The band gap, transverse speed of sound and shear modulus of crystals of four elements

The table lists the band gap, transverse speed of sound and shear modulus of 6 crystals of four elements, calculated with PBE in VASP 6.6.1.

```
crystal            band gap (eV)  transverse speed of sound (km/s)  shear modulus (GPa)
Al5GaAs3P3 (Pmm2)            1.3                              3.66                43.79
GaIn2As2P (Imm2)             0.0                              2.46                30.43
BaSrSO (R3m)                 2.2                              2.20                21.98
ZnHgTeS (P-4m2)              0.0                              1.49                14.04
KScPBr (R3m)                 2.1                              2.43                17.65
ZnAl3FeNi3 (P4mm)            0.0                              3.43                76.75
```

The shear modulus varies without a discernible dependence on the band gap. The band gaps given here, computed with PBE, are expected to lie below measured values.